For 8 crystals that contain selenium, we worked out the band gaps. The method was B3PW91, and the program was VASP. The table shows the values. The structures used here come from an earlier relaxation with HSE06. The column with the mean atomic mass needs no calculation. The formula is enough to find it.

| crystal | band gap (eV) | mean atomic mass (u) |
|---|---|---|
| PtSe (P4_2/m) | 1.3 | 137 |
| CdCu2GeSe4 (I-4) | 1.3 | 79 |
| Pt4Se3S (P-1) | 1.3 | 131 |
| Pt2SeS (P4_2) | 1.4 | 125 |
| ZnCu2GeSe4 (I-4) | 1.4 | 73 |
| Pt8SeS7 (P1) | 1.5 | 117 |
| MgCu2GeSe4 (I-4) | 1.7 | 67 |
| Be2Cd3Se4S (I-4m2) | 2.3 | 70 |

The 4 crystals that contain platinum have a mean band gap of 1.4 eV. For the rest, the mean is 1.7 eV. Crystals with a larger band gap mostly have a lower mean atomic mass. This is a trend, not a strict rule. The trend does not hold for Pt2SeS and CdCu2GeSe4. Pt2SeS has a band gap of 1.4 eV and CdCu2GeSe4 one of 1.3 eV. Still, the mean atomic mass of Pt2SeS is higher: 125 u against 79 u.